For 13 crystals that contain selenium, the table gives the net spin moment per atom and density of states near the Fermi level that VASP yields at the PBE level. A relaxation with PBEsol precedes these calculations and fixes the structures.

<table>
<tr><th>crystal</th><th>structure</th><th>net moment per atom (μB)</th><th>DOS within 0.2 eV of the Fermi level (states/eV per atom)</th></tr>
<tr><td>MnGaSe2Br</td><td>P2/m</td><td>1.0</td><td>0.21</td></tr>
<tr><td>NbCr2AlSe6</td><td>R3</td><td>0.4</td><td>0.30</td></tr>
<tr><td>Cr2InCuSe6</td><td>R3</td><td>0.4</td><td>0.40</td></tr>
<tr><td>KTiSe2</td><td>R3m</td><td>0.2</td><td>0.44</td></tr>
<tr><td>CoCu2SnSe4</td><td>I-42m</td><td>0.3</td><td>0.44</td></tr>
<tr><td>MnFeSeS</td><td>R3m</td><td>1.2</td><td>0.46</td></tr>
<tr><td>KTiSeO</td><td>Pmm2</td><td>0.2</td><td>0.49</td></tr>
<tr><td>Hf2TiSe6</td><td>Immm</td><td>0.1</td><td>0.52</td></tr>
<tr><td>Cr2AlCuSe6</td><td>R3</td><td>0.5</td><td>0.55</td></tr>
<tr><td>ZrTiSe4</td><td>P4/mmm</td><td>0.1</td><td>0.72</td></tr>
<tr><td>V3Sb2Se3</td><td>P-62m</td><td>0.5</td><td>0.72</td></tr>
<tr><td>VWSe4</td><td>Cmmm</td><td>0.1</td><td>0.77</td></tr>
<tr><td>Fe3Ni3Se4</td><td>Cm</td><td>0.9</td><td>0.91</td></tr>
</table>

For the 4 crystals that contain titanium, the mean net spin moment per atom is 0.2 μB, while the remaining crystals average 0.6 μB. The net spin moment per atom does not follow the density of states near the Fermi level in any clear way here.